# Calculated shear modulus, lattice parameter a and refractive index for crystals with the cubic perovskite structure

This table gives calculated shear modulus, lattice parameter a and refractive index of 15 crystals with the cubic perovskite structure. The calculations were done with PBEsol in the unnamed code.

<table>
<tr><th>crystal</th><th>shear modulus (GPa)</th><th>a (Å)</th><th>long-wavelength refractive index</th></tr>
<tr><td>NaMgF3</td><td>44.48</td><td>3.907</td><td>1.400</td></tr>
<tr><td>RbMgF3</td><td>45.77</td><td>4.062</td><td>1.501</td></tr>
<tr><td>RbCdF3</td><td>24.18</td><td>4.411</td><td>1.575</td></tr>
<tr><td>RbZnF3</td><td>37.79</td><td>4.106</td><td>1.603</td></tr>
<tr><td>CsZnF3</td><td>35.64</td><td>4.202</td><td>1.688</td></tr>
<tr><td>CsBaI3</td><td>4.67</td><td>6.618</td><td>1.761</td></tr>
<tr><td>CsSrI3</td><td>6.57</td><td>6.330</td><td>1.810</td></tr>
<tr><td>ZnTlF3</td><td>31.70</td><td>4.115</td><td>1.883</td></tr>
<tr><td>BaZrO3</td><td>98.03</td><td>4.181</td><td>2.221</td></tr>
<tr><td>KTaO3</td><td>128.86</td><td>3.985</td><td>2.336</td></tr>
<tr><td>CaTiO3</td><td>111.03</td><td>3.841</td><td>2.505</td></tr>
<tr><td>SrTiO3</td><td>117.86</td><td>3.891</td><td>2.511</td></tr>
<tr><td>BaTiO3</td><td>116.68</td><td>3.970</td><td>2.594</td></tr>
<tr><td>HfSnO3</td><td>84.62</td><td>4.106</td><td>2.768</td></tr>
<tr><td>TiGeO3</td><td>88.78</td><td>3.838</td><td>3.114</td></tr>
</table>

A higher shear modulus tends to come with a smaller lattice parameter a. The trend does not always hold. KTaO3 has a higher shear modulus than TiGeO3 (128.86 GPa against 88.78 GPa), yet its lattice parameter a is larger: 3.985 Å compared with 3.838 Å. The 7 crystals that contain oxygen have a mean shear modulus of 106.55 GPa, the others one of 28.85 GPa. The highest shear modulus belongs to KTaO3 with 128.86 GPa, the lowest shear modulus to CsBaI3 with 4.67 GPa.